### Surface energy and density of states near the Fermi level across a set of films with (001) faces that contain nitrogen

For 9 films with (001) faces that contain nitrogen, the table gives the surface energy and density of states near the Fermi level obtained from PBEsol calculations in CP2K 2026.2.

```
crystal,crystal structure,film,surface energy (J/m²),DOS within 0.2 eV of the Fermi level (states/eV per atom)
ScN(001),rock salt,8.9 Å,1.371,0.02
TaSeN(001),P2_1/c,8.4 Å,1.358,0.11
HfN(001),rock salt,11.2 Å,1.820,0.30
Ti2CrN3(001),Immm,8.8 Å,2.792,0.38
TaNb2CN2(001),Immm,18.7 Å,2.016,0.42
ZrTi4N5(001),Immm,22.7 Å,2.938,0.42
Ti2NbN3(001),I4/mmm,12.8 Å,1.602,0.47
Hf2NbN3(001),Immm,9.5 Å,3.102,0.49
LaNiBN(001),P4/nmm,7.5 Å,1.008,0.54
```

Among these crystals, Hf2NbN3(001) has the highest surface energy, at 3.102 J/m², while LaNiBN(001) has the lowest, at 1.008 J/m². In this table, the density of states near the Fermi level and the surface energy show no clear relation.